Calculated density, volume per atom and band gap across crystals of space group C2/m that contain oxygen

For 8 crystals of space group C2/m that contain oxygen, we calculated density, volume per atom and band gap with PBEsol+D3(BJ) as implemented in SIESTA, and the results are collected below. The formula alone gives the mean atomic mass, so that column does not depend on the calculations.

```
crystal   density (g/cm³)  volume per atom (Å³)  mean atomic mass (u)  band gap (eV)
Bi4AsIO4              9.5                 19.20                   110          0.000
O                     2.4                 11.24                    16          1.186
In2Ge2O7              5.6                 13.04                    44          1.797
Ga2O3                 5.9                 10.51                    37          2.133
MgCdH4O4              4.1                  8.39                    20          2.352
In2Si2O7              5.0                 11.97                    36          2.741
Al2O3                 3.6                  9.28                    20          4.613
Lu2Si2O7              6.3                 12.32                    47          4.680
```

On the whole, the mean atomic mass follows the volume per atom: a crystal with a larger volume per atom usually has a higher mean atomic mass. Look at O and MgCdH4O4 to see that the rule is not strict: O has a larger volume per atom (11.24 Å³ against 8.39 Å³), but a lower mean atomic mass (16 u against 20 u). For the volume per atom, the extremes are Bi4AsIO4 (19.20 Å³) and MgCdH4O4 (8.39 Å³).